# Calculated refractive index, static permittivity, minimum direct gap and volume per atom for crystals that contain thorium

Each row of the table is one of 9 crystals that contain thorium, and the columns give the refractive index, static permittivity, minimum direct gap and volume per atom. All values come from calculations with r2SCAN, run in the unnamed code.

| crystal | long-wavelength refractive index | static relative permittivity | minimum direct gap (eV) | volume per atom (Å³) |
|---|---|---|---|---|
| ThK2F6 (P-62m) | 1.50 | 8.04 | 7.3 | 15.8 |
| ThSiO4 (I4_1/amd) | 1.87 | 12.50 | 5.7 | 13.5 |
| ThO2 (I4_1/amd) | 1.90 | 12.71 | 3.5 | 19.8 |
| ThHf2O6 (C2/m) | 2.00 | 16.68 | 5.7 | 14.5 |
| ThO2 (rutile) | 2.00 | 17.54 | 4.8 | 17.3 |
| ThZr2O6 (C2/m) | 2.04 | 18.12 | 5.2 | 14.7 |
| ThSO (P4/nmm) | 2.59 | 24.74 | 1.5 | 17.9 |
| ThTi2O6 (C2/m) | 2.25 | 31.01 | 3.7 | 12.9 |
| ThO2 (Pnma) | 2.24 | 35.91 | 4.0 | 13.7 |

Looking at the static permittivity and the refractive index side by side, the two tend to rise together. Compare ThO2 (Pnma) with ThSO. Although ThO2 (Pnma) has the higher static permittivity (35.91, against 24.74 for ThSO), its refractive index of 2.24 is lower than the 2.59 of ThSO. The refractive index decreases step by step along ThTi2O6 2.25, ThZr2O6 2.04, ThHf2O6 2.00, where one element is exchanged for the one below it in the same group.